The table below gives calculated values of the basal-plane Drude plasma energy, c-axis product of resistivity and mean free path, density of states near the Fermi level and formation energy for 8 crystals of space group R3m. All calculations used PBEsol as implemented in the unnamed code.

```
crystal	basal-plane Drude plasma energy (eV)	c-axis product of resistivity and mean free path (×10⁻¹⁶ Ω m²)	DOS within 0.2 eV of the Fermi level (states/eV per atom)	formation energy (eV/atom)
NbWC	6.0	8.2	0.6	-0.2635
TiVC	4.2	7.6	0.9	-0.5808
ZrHfN2	5.2	12.5	0.3	-1.5262
TiWC	3.1	12.7	0.7	-0.4328
TaNbCN	8.0	18.1	0.3	-0.9343
TaMoC2	4.6	8.8	0.6	0.2150
Nb2AlC	5.5	42.6	0.4	-0.5815
TiTaCN	7.5	12.5	0.3	-1.2224
```

Crystals with a higher density of states near the Fermi level tend to have a lower basal-plane Drude plasma energy. For NbWC and ZrHfN2, the trend does not hold: the density of states near the Fermi level is 0.6 states/eV per atom for NbWC and 0.3 states/eV per atom for ZrHfN2, whereas the basal-plane Drude plasma energy is 6.0 eV and 5.2 eV, respectively, so the basal-plane Drude plasma energy of NbWC is higher. For the 3 entries that contain nitrogen, the mean density of states near the Fermi level is 0.3 states/eV per atom, against 0.6 states/eV per atom for the others.